Below are 11 crystals of three elements. For each, volume per atom and density were computed with PBEsol in GPAW 26.7.0.

```
crystal,structure,volume per atom (Å³),density (g/cm³)
Cd2AsBr,P3m1,30.31,5.20
Si8GeSn3,P31m,23.55,3.84
CaZn2Ag,Heusler,18.33,6.31
HfTi3O8,Pm,17.49,3.56
Ta3Nb3Al2,R32,17.07,10.65
Al10CoMo,R-3,14.86,3.96
MoTe2O9,Cmmm,14.44,4.75
Si3GeC2,C222,13.33,3.76
TiTaO4,P-42_1m,11.17,7.25
Si3GeO8,Pmmm,8.34,4.73
AlB5N6,P31m,6.55,3.49
```

No clear link between volume per atom and density appears here. Density is the mean atomic mass divided by the volume per atom. With mass in u and volume in Å³, multiply by 1.6605 to get g/cm³.